Calculated values of minimum direct gaps across crystals that contain indium

For 11 crystals that contain indium, we calculated the minimum direct gaps with optB88-vdW, using SIESTA, and the results are collected in the table below. The calculations start from structures that had already been relaxed with PBE. The mean atomic mass is included for reference and is obtained from the formula alone, not from the calculations.

```
crystal	structure	minimum direct gap (eV)	mean atomic mass (u)
In2Se3	Cc	0.5	93.3
AlGaInAs3	Imm2	0.3	72.7
GaInP2	P3m1	0.6	61.6
ScIn5N6	Pmm2	0.3	58.6
AlGaInP3	Imm2	1.4	50.7
Y2ScInN4	Cm	1.4	49.2
Ga4InN5	R3m	0.6	46.4
ScGa2InN4	R3m	1.5	44.4
GaInBN3	P3m1	0.9	39.6
Sc3InN4	C2/m	1.5	38.2
Al5In2BN8	P3m1	1.1	30.5
```

The minimum direct gap and the mean atomic mass largely run against each other, so a larger minimum direct gap mostly comes with a lower mean atomic mass. The trend does not hold for ScGa2InN4 and Al5In2BN8. Although the minimum direct gap of ScGa2InN4, 1.5 eV, is larger than that of Al5In2BN8, 1.1 eV, its mean atomic mass is higher, at 44.4 u against 30.5 u.